Table of minimum direct gaps for crystals that contain selenium

For 17 crystals that contain selenium the minimum direct gaps were computed with PBE, using CP2K 2026.2, and the results are listed below. Before these calculations, the structures had been relaxed with a different method, PBEsol. The mean atomic mass column comes from the chemical formula alone, not from the calculations.

| crystal | mean atomic mass (u) | minimum direct gap (eV) |
|---|---|---|
| Li2H2SeO5 (P2_1) | 17 | 4.155 |
| Mg2SeS (Cm) | 40 | 2.852 |
| Mg3Zn3SeS5 (P3m1) | 42 | 0.885 |
| BPSe4 (I-4) | 60 | 1.518 |
| Zn2SeS (Cm) | 60 | 1.681 |
| YAlSe3 (Imma) | 71 | 0.573 |
| La2SeO2 (P-3m1) | 78 | 2.805 |
| Sr3GeSe4 (Pm-3m) | 81 | 1.048 |
| MgZn2Te2Se (Imm2) | 82 | 1.224 |
| ZrSe2 (Pca2_1) | 83 | 0.784 |
| Ge2TeSe (R3m) | 88 | 0.417 |
| ZrHfSe4 (Pmmn) | 98 | 0.236 |
| Cs2Se3 (Cmc2_1) | 101 | 0.872 |
| Pb6SeS5 (P-3m1) | 124 | 0.158 |
| Bi4Te3Se3 (Pm) | 146 | 0.729 |
| Pb5TeSe4 (C2/m) | 148 | 0.376 |
| Pb7Te6Se (C2/m) | 164 | 0.480 |

Li2H2SeO5 has the largest minimum direct gap, at 4.155 eV, while Pb6SeS5 has the smallest, at 0.158 eV. The mean atomic mass and the minimum direct gap broadly run in opposite directions here. A higher mean atomic mass usually means a smaller minimum direct gap, though not in every case. An example that does not fit is La2SeO2 against Mg3Zn3SeS5: 78 u against 42 u in mean atomic mass, but 2.805 eV against 0.885 eV in minimum direct gap, so the minimum direct gap of La2SeO2 is larger. If you take only the 3 crystals that contain lead, their mean minimum direct gap is 0.338 eV. For the others it is 1.413 eV.